**Crystals of space group Cm that contain phosphorus: density, band gap, mean nearest-neighbour distance and formation energy**

Listed here are 10 crystals of space group Cm that contain phosphorus together with their density, band gap, mean nearest-neighbour distance and formation energy, each obtained from an LDA calculation in the unnamed plane-wave code.

```
crystal	density (g/cm³)	band gap (eV)	mean nearest-neighbour distance (Å)	formation energy (eV/atom)
B4P3N	3.1	0.38	1.77	-0.36
Li3PSe3S	3.2	1.94	2.23	-0.83
GaAlP2	3.3	1.51	2.34	-0.50
Al6As3P2N	3.4	0.31	2.22	-0.56
B4PN3	3.4	0.99	1.61	-0.79
AlGa2InAsP3	4.3	1.18	2.37	-0.37
Al3In5P4N4	4.9	0.00	2.09	-0.30
AlGa5As3P2N	5.0	0.00	2.23	-0.36
Ga6As3P2N	5.2	0.00	2.23	-0.28
Nb4AsP3	7.1	0.00	2.52	-1.03
```

Averaged over the 6 crystals that contain nitrogen, the band gap is 0.28 eV, compared with 1.16 eV for the rest. Crystals with a higher density mostly have a smaller band gap. Not every pair follows the pattern. For GaAlP2 and B4P3N, the densities are 3.3 g/cm³ and 3.1 g/cm³, so GaAlP2 has the higher density, yet the band gaps are 1.51 eV and 0.38 eV, and the band gap of GaAlP2 is the larger one.